**Calculated Fermi velocity and density for crystals of two elements**

This data set lists the Fermi velocity and density of 15 crystals of two elements, all calculated with PBEsol in Quantum ESPRESSO 7.5.

| crystal | structure | mean Fermi velocity (×10⁵ m/s) | density (g/cm³) |
|---|---|---|---|
| NbC | P6_3/mmc | 5.8 | 6.741 |
| Al2Ru | antifluorite | 7.6 | 5.247 |
| Cu3Pt | Pmmm | 6.7 | 13.002 |
| HfH2 | I4/mmm | 5.1 | 11.806 |
| CdCu | CsCl type | 14.0 | 9.569 |
| CuIr | NiAs type | 3.0 | 16.357 |
| CrGe | NiAs type | 1.8 | 7.873 |
| AlAu | CsCl type | 10.5 | 11.632 |
| TiCd | P4/nmm | 3.6 | 7.340 |
| MnAl | CsCl type | 2.6 | 5.491 |
| Co2Rh | Immm | 3.0 | 10.419 |
| SnP | I4mm | 13.6 | 5.737 |
| MnSi | CsCl type | 4.1 | 6.512 |
| InCd | P4/nmm | 10.8 | 8.168 |
| La3Al | Cu3Au type | 3.4 | 6.334 |

The density ranges from 5.247 g/cm³ for Al2Ru to 16.357 g/cm³ for CuIr. There is no clear connection between the Fermi velocity and the density among these crystals.